### Ruthenium-doped crystals: maximum gap near the Fermi level and maximum atomic spin moment

The maximum gap near the Fermi level and maximum atomic spin moment given here for 9 ruthenium-doped crystals come from HSE06 calculations in VASP 6.6.1. The crystal structures were relaxed beforehand with r2SCAN.

| crystal | crystal structure | defect | max. gap near the Fermi level (eV) | max. spin moment of an atom (μB) |
|---|---|---|---|---|
| LiNbO3 | R3c | Ru-doped, cell of 40 atoms | 2.704 | 2.06 |
| YTaO4 | P2/c | Ru-doped, cell of 24 atoms | 2.584 | 2.06 |
| RhBO3 | R-3c | Ru-doped, cell of 40 atoms | 2.441 | 0.86 |
| KNbO3 | Amm2 | Ru-doped, cell of 40 atoms | 2.426 | 1.96 |
| MgRh2O4 | spinel | Ru-doped, cell of 28 atoms | 2.110 | 0.89 |
| PbTiO3 | P4mm | Ru-doped, cell of 40 atoms | 2.099 | 1.43 |
| ZnTe | zinc blende | Ru-doped, cell of 32 atoms | 1.389 | 1.68 |
| Cu2O | Pn-3m | Ru-doped, cell of 24 atoms | 0.916 | 2.06 |
| GaCuSe2 | I-42d | Ru-doped, cell of 32 atoms | 0.294 | 0.92 |

- The maximum gap near the Fermi level is largest for Ru-doped LiNbO3 and smallest for Ru-doped GaCuSe2, at 2.704 eV and 0.294 eV.
- Knowing the maximum gap near the Fermi level says little here about the maximum atomic spin moment.
- Ru-doped MgRh2O4 and Ru-doped PbTiO3 have nearly the same maximum gap near the Fermi level (2.110 eV and 2.099 eV) but clearly different maximum atomic spin moment (0.89 μB and 1.43 μB).